Below are density and volume per atom for 9 crystals that contain aluminium, as obtained from calculations with PET-MAD-S 1.6 in UPET. The mean atomic mass is not a calculated result. It follows from the chemical formula.

```
crystal     structure  mean atomic mass (u)  density (g/cm³)  volume per atom (Å³)
AlGa5As6           R3                 68.76             5.00                 22.85
GaAlAs2        Pmc2_1                 61.64             4.47                 22.90
AlCu7            R-3m                 58.98             8.20                 11.95
RbAlPBr            Cc                 55.83             2.88                 32.21
AlCu             Imma                 45.26             5.66                 13.29
AlCo            P2_13                 42.96             6.06                 11.78
AlInCu2O4       P-3m1                 41.61             5.88                 11.75
LaY5Al2O12         Cm                 41.47             5.12                 13.45
Al6AsP5            Cm                 32.64             2.59                 20.89
```

- The highest density in the table belongs to AlCu7 (8.20 g/cm³), the lowest to Al6AsP5 (2.59 g/cm³).
- A larger volume per atom mostly goes with a lower density in this table.
- Compared with Al6AsP5, GaAlAs2 has a larger volume per atom (22.90 Å³ against 20.89 Å³) but a higher density (4.47 g/cm³ against 2.59 g/cm³), contrary to the tendency.
- Comparing GaAlAs2 and Al6AsP5: GaAlAs2 has the larger volume per atom but also the heavier atoms on average (61.64 u against 32.64 u). Since density is mean atomic mass divided by volume per atom, the mass difference decides, and GaAlAs2 is denser.
- Mean density: 6.58 g/cm³ for the 3 crystals that contain copper, 4.35 g/cm³ for the remaining ones.